# Films that contain sulfur: band gap and ionisation energy

Each row of the table is one of 10 films that contain sulfur. The columns give the band gap and ionisation energy from HISS calculations. The unnamed code was used for all of them. The atomic positions and cells had already been relaxed with HSE06.

```
crystal            crystal structure    film  band gap (eV)  ionisation energy (eV)
Ag2GeTeS2(100)                  Imm2   6.2 Å            1.7                    6.08
Sc2TeS2(010)                    Immm   7.6 Å            2.4                    6.10
InAg2BS4(100)                    I-4   5.5 Å            2.5                    6.25
Ga2In2Te5S(010)                   Cm   8.3 Å            2.3                    6.19
Ag3AsS4(100)                  Pmn2_1  15.5 Å            2.7                    6.76
BeAg2SnS4(100)                   I-4  11.3 Å            2.9                    6.39
SrS3(100)                       Aea2  16.9 Å            2.7                    5.38
ZnAlPS(11-20)                    R3m   9.6 Å            2.9                    6.63
Mg2CdSeS2(100)                Cmc2_1  12.3 Å            4.0                    7.17
Zn2Cd2SeS3(11-20)                R3m   6.0 Å            3.3                    6.77
```

A higher ionisation energy usually means a larger band gap in this table. The link is a tendency, not an exact one. Ga2In2Te5S(010) and SrS3(100) do not fit the tendency. Ga2In2Te5S(010) has a higher ionisation energy (6.19 eV, against 5.38 eV for SrS3(100)). Its band gap is smaller all the same (2.3 eV, against 2.7 eV). The ionisation energy is highest for Mg2CdSeS2(100) (7.17 eV). It is lowest for SrS3(100) (5.38 eV).